## Table of minimum direct gap, surface energy, mean nearest-neighbour distance and electron affinity: films with (001) faces

r2SCAN calculations in the unnamed plane-wave code gave the minimum direct gap, surface energy, mean nearest-neighbour distance and electron affinity listed here for 10 films with (001) faces.

| crystal | crystal structure | film | minimum direct gap (eV) | surface energy (J/m²) | mean nearest-neighbour distance (Å) | electron affinity (eV) |
|---|---|---|---|---|---|---|
| CO2(001) | P4_12_12 | 12.7 Å | 6.5 | -0.5 | 1.34 | 3.134 |
| Li2TiF6(001) | P4_2/mnm | 4.5 Å | 5.4 | 0.3 | 1.88 | 3.642 |
| HfO2(001) | rutile | 9.7 Å | 4.6 | 1.9 | 1.97 | 1.734 |
| SiO2(001) | rutile | 16.2 Å | 3.4 | 2.9 | 1.72 | 3.544 |
| Li2O(001) | Pnma | 8.7 Å | 3.0 | 0.7 | 1.88 | 0.869 |
| BaO2(001) | I4/mmm | 6.9 Å | 3.0 | 0.3 | 1.87 | 1.626 |
| TiO2(001) | I4_1/amd | 7.2 Å | 2.3 | 1.3 | 1.93 | 4.562 |
| PbSe(001) | rock salt | 6.2 Å | 1.7 | 0.2 | 2.79 | 2.905 |
| Pb2TeSe(001) | C2/m | 21.8 Å | 0.8 | 0.3 | 3.05 | 3.446 |
| ScN(001) | rock salt | 8.9 Å | 0.5 | 1.4 | 2.18 | 3.196 |

Of all entries, Pb2TeSe(001) has the largest mean nearest-neighbour distance, at 3.05 Å, while CO2(001) has the smallest, at 1.34 Å. Where the mean nearest-neighbour distance is larger, the minimum direct gap tends to be smaller. HfO2(001) goes against this: its mean nearest-neighbour distance is larger than that of Li2O(001) (1.97 Å against 1.88 Å), yet its minimum direct gap is larger (4.6 eV against 3.0 eV). Li2TiF6(001) and SiO2(001) likewise run against the trend, since the mean nearest-neighbour distance of Li2TiF6(001) is larger, 1.88 Å compared with 1.72 Å, while its minimum direct gap is larger, 5.4 eV compared with 3.4 eV.